Films that contain germanium: electron affinity, band gap, mean nearest-neighbour distance and ionisation energy

Below are 13 films that contain germanium with their electron affinity, band gap, mean nearest-neighbour distance and ionisation energy, all calculated with PBE using the unnamed plane-wave code.

```
crystal           crystal structure                    film  electron affinity (eV)  band gap (eV)  mean nearest-neighbour distance (Å)  ionisation energy (eV)
CaMgGe(110)            half-Heusler                   4.8 Å                     2.7           0.58                               2.8040                   3.302
ZrGeTe4(110)                 Cmc2_1                  11.6 Å                     4.3           0.46                               2.7458                   4.712
Ge2SnTe2S(010)                   Cm                   8.4 Å                     3.9           0.81                               2.6619                   4.746
TiGe(0001)                 P6_3/mmc                   7.6 Å                     4.4           0.18                               2.5180                   4.592
Cu2GeSe3(100)                  Imm2                   4.0 Å                     4.2           0.61                               2.3457                   4.787
Si3Ge3Sn2C2(010)                 Cm                   3.8 Å                     3.9           0.82                               2.0463                   4.766
Al8SiGeC4(11-20)                  –  7 Å, Ge at the surface                     3.9           0.27                               2.0403                   4.172
GeSnO4(010)                    Cmmm                   6.6 Å                     6.4           1.26                               1.9442                   7.662
Si2GeC(11-20)                   R3m                   3.4 Å                     4.2           0.61                               1.9384                   4.805
MgGeO3(0001)                    R-3                   9.3 Å                     2.1           3.65                               1.9150                   5.793
MgGeN2(11-20)                  P3m1                   4.9 Å                     4.4           0.84                               1.8625                   5.207
GeO2(001)                      C2/m                  12.8 Å                     5.8           1.55                               1.8199                   7.394
SiGeO4(001)                  P2_1/c                   9.4 Å                     4.5           2.64                               1.7365                   7.100
```

At 3.65 eV, the band gap of MgGeO3(0001) is the largest. At 0.18 eV, that of TiGe(0001) is the smallest. Where the ionisation energy is higher, the band gap tends to be larger as well. The tendency does not hold for GeSnO4(010) against MgGeO3(0001). With an ionisation energy of 7.662 eV against 5.793 eV, GeSnO4(010) still has a band gap of 1.26 eV, which is smaller than the 3.65 eV of MgGeO3(0001). The mean band gap is 2.27 eV among the 4 crystals that contain oxygen and 0.58 eV among the rest.